## Density, density of states near the Fermi level and mean nearest-neighbour distance of crystals of space group R-3m

The table below lists the density, density of states near the Fermi level and mean nearest-neighbour distance of 6 crystals of space group R-3m, calculated with PBEsol in VASP. The column with the mean atomic mass needs no calculation, since the formula fixes it.

```
crystal	density (g/cm³)	DOS within 0.2 eV of the Fermi level (states/eV per atom)	mean nearest-neighbour distance (Å)	mean atomic mass (u)
Ce2AsP	6.600	2.25	2.8800	97
ReW4	19.748	0.66	2.7127	184
Pt3Te4	11.233	0.32	2.6380	157
CoPdMo2Si2	7.402	0.67	2.4066	69
Ni3Sn2S2	7.173	0.51	2.3151	68
Hf2Ta2NbC5	12.662	0.27	2.2422	87
```

Ce2AsP has the highest density of states near the Fermi level in the table, 2.25 states/eV per atom, and Hf2Ta2NbC5 the lowest, 0.27 states/eV per atom. As a rule, the density of states near the Fermi level tends to be higher where the mean nearest-neighbour distance is larger. An example that does not fit is ReW4, whose mean nearest-neighbour distance (2.7127 Å) is larger than that of CoPdMo2Si2 (2.4066 Å), although its density of states near the Fermi level (0.66 states/eV per atom) is lower than that of CoPdMo2Si2 (0.67 states/eV per atom).